Crystals that contain tantalum, calculated maximum atomic spin moments

This table holds calculated maximum atomic spin moments for 10 crystals that contain tantalum. The method was PBEsol, and the program was SIESTA 5.4.2. Geometry relaxation was done separately, using PBE. The mean atomic mass was not computed in these runs. It is set by the composition.

<table>
<tr><th>crystal</th><th>structure</th><th>mean atomic mass (u)</th><th>max. spin moment of an atom (μB)</th></tr>
<tr><td>TaFe2</td><td>P6_3/mmc</td><td>97.55</td><td>1.406</td></tr>
<tr><td>HfTaFe4</td><td>P6_3mc</td><td>97.14</td><td>1.646</td></tr>
<tr><td>TaCrO4</td><td>Cmcm</td><td>49.49</td><td>2.787</td></tr>
<tr><td>TaVO4</td><td>Cmmm</td><td>49.31</td><td>1.735</td></tr>
<tr><td>TiTaO4</td><td>P2_1/c</td><td>48.80</td><td>0.600</td></tr>
<tr><td>TiTaO4</td><td>I-4m2</td><td>48.80</td><td>0.644</td></tr>
<tr><td>TaV2MoO6</td><td>R3</td><td>47.48</td><td>1.481</td></tr>
<tr><td>TaNbV2O8</td><td>C2/m</td><td>41.98</td><td>1.652</td></tr>
<tr><td>TaV3O8</td><td>Cmmm</td><td>38.48</td><td>1.343</td></tr>
<tr><td>Ti2TaVO8</td><td>P1</td><td>37.97</td><td>1.610</td></tr>
</table>

Of all entries, TaCrO4 shows the largest maximum atomic spin moment, 2.787 μB. At the other end is TiTaO4 (P2_1/c), with 0.600 μB. Sorting by maximum atomic spin moment does not sort the mean atomic mass in any clear way.

HfTaFe4 and TaNbV2O8 have nearly the same maximum atomic spin moment, 1.646 μB and 1.652 μB. Their mean atomic mass differs clearly: 97.14 u against 41.98 u. Group 1: the 3 crystals that contain titanium, mean maximum atomic spin moment 0.951 μB. Group 2: all others, mean maximum atomic spin moment 1.721 μB.

Calculations of this kind do not show whether all of these crystals can be made. Some of them exist only on paper.